### Mean nearest-neighbour distance, density, band gap and lattice parameter c across crystals of space group C2/c that contain sulfur

For this table we took 10 crystals of space group C2/c that contain sulfur and ran PBEsol calculations in the unnamed plane-wave code to get their mean nearest-neighbour distance, density, band gap and lattice parameter c.

| crystal | mean nearest-neighbour distance (Å) | density (g/cm³) | band gap (eV) | c (Å) |
|---|---|---|---|---|
| MgH2SO5 | 1.385 | 2.570 | 5.654 | 7.5318 |
| ScPS2 | 2.261 | 3.067 | 0.000 | 5.9570 |
| NaMgAlS3 | 2.334 | 2.304 | 2.008 | 6.7387 |
| LaNbS4 | 2.455 | 4.403 | 0.318 | 6.1478 |
| ScAsS2 | 2.481 | 3.604 | 0.000 | 6.1136 |
| Mn2ZnS3 | 2.487 | 4.806 | 0.000 | 6.1044 |
| SbS2 | 2.519 | 4.436 | 0.277 | 6.6393 |
| ScSbS2 | 2.554 | 4.173 | 0.000 | 6.3070 |
| ScBiS2 | 2.588 | 5.525 | 0.000 | 6.2936 |
| KSbS2 | 2.625 | 3.260 | 1.364 | 6.8590 |

The 4 crystals that contain scandium had a mean band gap of 0.000 eV, compared with 1.603 eV for the others. Crystals whose lattice parameter c was larger usually had a band gap that was larger as well, with some exceptions. ScSbS2 and LaNbS4 were among the cases that broke the trend. With 6.3070 Å, ScSbS2 had a lattice parameter c that was larger than the 6.1478 Å of LaNbS4, and still its band gap of 0.000 eV was smaller than the 0.318 eV of LaNbS4.